### Computed density and volume per atom across crystals that contain phosphorus

The table lists the density and volume per atom of 10 crystals that contain phosphorus, calculated with PET-MAD-S 1.6 in UPET. No calculation is involved in the mean atomic mass, which is determined by the formula.

| crystal | structure | density (g/cm³) | volume per atom (Å³) | mean atomic mass (u) |
|---|---|---|---|---|
| Mg2PBr | R3m | 2.4 | 27.35 | 39.87 |
| MgGeBiP | R3m | 5.3 | 26.52 | 84.22 |
| GaIn3As2P2 | P-4m2 | 5.1 | 25.65 | 78.25 |
| GaIn3P4 | Pmm2 | 4.6 | 24.25 | 67.26 |
| ZnSiP2 | Pmn2_1 | 3.4 | 19.03 | 38.85 |
| Cu2GeSbP | P4mm | 6.2 | 18.82 | 70.49 |
| Ni2PI | Cm | 6.5 | 17.62 | 68.81 |
| SrFe2P2 | I4/mmm | 5.3 | 16.46 | 52.25 |
| LaOs4P12 | Im-3 | 7.9 | 15.69 | 74.80 |
| MnRuP2 | P2_1/m | 7.4 | 12.19 | 54.49 |

Mg2PBr shows the largest volume per atom, 27.35 Å³, while MnRuP2 shows the smallest volume per atom, 12.19 Å³. As a rule, though with exceptions, the crystals with a larger volume per atom have a lower density. MgGeBiP and ZnSiP2 run against this tendency: MgGeBiP has the larger volume per atom (26.52 Å³ against 19.03 Å³), yet its density is higher (5.3 g/cm³ against 3.4 g/cm³). Although the atoms of MgGeBiP take up more room than those of ZnSiP2, MgGeBiP has the higher density. Its atoms are heavier on average, 84.22 u against 38.85 u, and this accounts for the difference. Although ZnSiP2 and Cu2GeSbP differ little in volume per atom, with 19.03 Å³ and 18.82 Å³, the density is 3.4 g/cm³ for ZnSiP2 and 6.2 g/cm³ for Cu2GeSbP.